The table lists the change in volume per atom and distance to the site's neighbours of 10 point defects in crystals that contain selenium. All values were calculated with PBE+D3(BJ) in GPAW 26.7.0.

| crystal | crystal structure | defect | change in volume (%) | mean distance to neighbours (Å) |
|---|---|---|---|---|
| TaWSe2S2 | P3m1 | Cr-doped, cell of 24 atoms | −1.614 | 2.429 |
| MoSeS | P-6m2 | 25% P | −1.324 | 2.435 |
| NbWSe2S2 | P3m1 | V-doped, cell of 24 atoms | −0.196 | 2.440 |
| In2SeS | P-6m2 | 6.25% Zn | −2.000 | 2.448 |
| Mo2TeSe2S | P3m1 | As-doped, cell of 24 atoms | 0.138 | 2.520 |
| HfSe2 | CdI2 type | As-doped, −1% biaxial strain in the (0001) plane, cell of 27 atoms | −0.954 | 2.642 |
| TiPtTe2Se2 | P3m1 | 8.33% Bi | 0.171 | 2.737 |
| WMoSe2S2 | P-3m1 | Bi-doped, cell of 36 atoms | 3.421 | 2.743 |
| Ga2In2TeSe3 | P3m1 | 25% Ge, −3% biaxial strain in the (0001) plane | −0.397 | 2.745 |
| TiSnSe4 | P-3m1 | 6.25% Bi | 0.994 | 3.081 |

At 3.081 Å, the distance to the site's neighbours of TiSnSe4 with 6.25% Bi is the largest in the set. The distance to the site's neighbours of Cr-doped TaWSe2S2 is the smallest, at 2.429 Å. There is a tendency for the change in volume per atom to increase with the distance to the site's neighbours.

Compare In2SeS with 6.25% Zn and MoSeS with 25% P. The distance to the site's neighbours is 2.448 Å for In2SeS with 6.25% Zn and 2.435 Å for MoSeS with 25% P. The change in volume per atom of In2SeS with 6.25% Zn, −2.000 %, is nevertheless smaller than that of MoSeS with 25% P, −1.324 %. For the 6 crystals that contain sulfur, the mean distance to the site's neighbours is 2.502 Å, against 2.801 Å for the rest.